For 7 crystals of space group R-3m, I calculated the minimum direct gaps with HSE06+D3(BJ), using VASP 6.6.1. The values are collected below. These values refer to structures relaxed beforehand with PBEsol. Unlike the other columns, the mean atomic mass is taken from the formula rather than from any calculation.

```
crystal	mean atomic mass (u)	minimum direct gap (eV)
Al4C3	20.6	2.9
Mg3ZnO4	25.3	5.2
Na7AgO4	27.7	2.2
MgZnO2	30.4	4.1
Sr2HN	47.6	2.8
Cu7AgO4	51.4	1.9
LiSbTe2	96.0	1.1
```

There is a general tendency for the minimum direct gap to be smaller in crystals whose mean atomic mass is higher, with some departures. Compare Mg3ZnO4 with Al4C3. The mean atomic mass is 25.3 u for Mg3ZnO4 and 20.6 u for Al4C3, so it is higher for Mg3ZnO4, yet the minimum direct gap of Mg3ZnO4, 5.2 eV, is larger than the 2.9 eV of Al4C3.